## Defect formation energy, maximum shift of a host atom and outward shift of the neighbours: calculated values for point defects in crystals that contain yttrium

This table gives calculated values of the defect formation energy, maximum shift of a host atom and outward shift of the neighbours for 9 point defects in crystals that contain yttrium, obtained with PET-OMat-S in UPET.

```
crystal    crystal structure                                                                  defect  defect formation energy (eV)  max. shift of a host atom (Å)  mean outward shift of neighbours (Å)
YSc3O6                    R3                              Sc vacancy (site 1 of 3), cell of 39 atoms                          13.0                          0.393                                   0.3
YGaIn2O6                  R3                                      Ga-on-Y antisite, cell of 40 atoms                           4.9                          0.234                                  −0.2
LaYTa2O8                  C2                        Y-on-Ta antisite (site 1 of 2), cell of 24 atoms                           3.9                          0.308                                   0.3
YSc2InN4               I-4m2  In vacancy, −0.75% biaxial strain in the (001) plane, cell of 39 atoms                           3.6                          0.120                                   0.1
Y2MgTe4                P-6m2                              Te vacancy (4-fold site), cell of 27 atoms                           3.5                          0.649                                  −0.3
Y4AlInN6                P3m1                               N vacancy (site 4 of 6), cell of 35 atoms                           3.0                          0.259                                   0.1
YRuBi           half-Heusler                                             Y vacancy, cell of 23 atoms                           2.9                          0.087                                  −0.1
YSc3AlN5                  Cm                        Y-on-Sc antisite (site 1 of 3), cell of 30 atoms                           0.9                          0.069                                   0.1
Y2Sc2InN5               C2/m                                      Y-on-Sc antisite, cell of 30 atoms                           0.4                          0.080                                   0.1
```

The defect formation energy ranges from 0.4 eV for the Y-on-Sc antisite in Y2Sc2InN5 to 13.0 eV for the Sc vacancy in YSc3O6. There is a general tendency for the maximum shift of a host atom to be larger where the defect formation energy is higher. The tendency does not hold for the Ga-on-Y antisite in YGaIn2O6 and the Te vacancy in Y2MgTe4. The defect formation energy of the Ga-on-Y antisite in YGaIn2O6, 4.9 eV, is higher than that of the Te vacancy in Y2MgTe4, 3.5 eV, but its maximum shift of a host atom, 0.234 Å, is smaller than the 0.649 Å of the Te vacancy in Y2MgTe4. The mean defect formation energy is 7.3 eV for the 3 crystals that contain oxygen and 2.4 eV for all others. The defects are neutral, and their energies refer to atoms exchanged with the pure elements.